## Computed band gaps for crystals that contain oxygen

I calculated the band gaps of 14 crystals that contain oxygen with r2SCAN+D4, running the unnamed code, and set out the values in the table below. The mean atomic mass in the table is not a result of the calculations. It follows directly from the chemical formula.

| crystal | structure | mean atomic mass (u) | band gap (eV) |
|---|---|---|---|
| SnO | Pmn2_1 | 67.35 | 1.7 |
| CeO2 | fluorite | 57.37 | 2.2 |
| BiVO4 | I4_1/amd | 53.99 | 2.9 |
| BiVO4 | I4_1/a | 53.99 | 2.4 |
| Ag2O3 | Fdd2 | 52.75 | 0.7 |
| As2O3 | P2_1/c | 39.57 | 3.9 |
| CaMoO4 | I4_1/a | 33.34 | 3.8 |
| CdAl2O4 | spinel | 32.91 | 3.5 |
| Na2MoO4 | spinel | 29.42 | 4.9 |
| ZnAl2O4 | spinel | 26.19 | 4.8 |
| CaFeSi2O6 | C2/c | 24.81 | 0.8 |
| K2CO3 | P6_3/mmc | 23.03 | 4.2 |
| SiO2 | C2/c | 20.03 | 6.7 |
| BeO | wurtzite | 12.51 | 8.6 |

There is a tendency, though not a strict one, for the mean atomic mass to decrease as the band gap increases. Consider As2O3 and CaFeSi2O6. The band gap is 3.9 eV for As2O3 and 0.8 eV for CaFeSi2O6, so As2O3 has the larger band gap. Its mean atomic mass, however, is higher: 39.57 u, as against 24.81 u. The largest band gap in the table belongs to BeO and the smallest to Ag2O3.